## Summary of calculated maximum atomic spin moments in crystals with the Heusler structure

We calculated the maximum atomic spin moments of 17 crystals with the Heusler structure with WC, using FLEUR MaX-R8.1, and collect the results here. Before these calculations, all structures had been relaxed with PBEsol. The mean atomic mass is not a result of the calculations. It follows directly from the formula.

```
crystal	mean atomic mass (u)	max. spin moment of an atom (μB)
MnGaCo2	60.63	2.60
CoRu2Sn	94.95	1.80
FeCo2Ge	61.59	2.76
CrCo2Si	49.49	1.93
MnCo2Sb	73.64	3.30
VRh2Sn	93.87	1.56
FeRu2Pb	116.30	3.11
MnGaFe2	59.09	2.19
ZnCo2Ge	63.97	0.00
MnGaNi2	60.51	3.20
FeCo2Si	50.45	2.69
AlFeCo2	50.17	2.72
VMn2Sn	69.88	0.74
NiRh2Sn	95.81	0.59
ZnFeCo2	59.77	2.59
MnCoSn2	87.82	2.47
MnPd2Ge	85.10	3.79
```

Of all the crystals listed, MnPd2Ge has the largest maximum atomic spin moment (3.79 μB) and ZnCo2Ge the smallest (0.00 μB). Across the table, the maximum atomic spin moment does not follow the mean atomic mass in any obvious way. Crystals that contain tin, 5 in this table, average 1.43 μB in maximum atomic spin moment, while the others average 2.57 μB.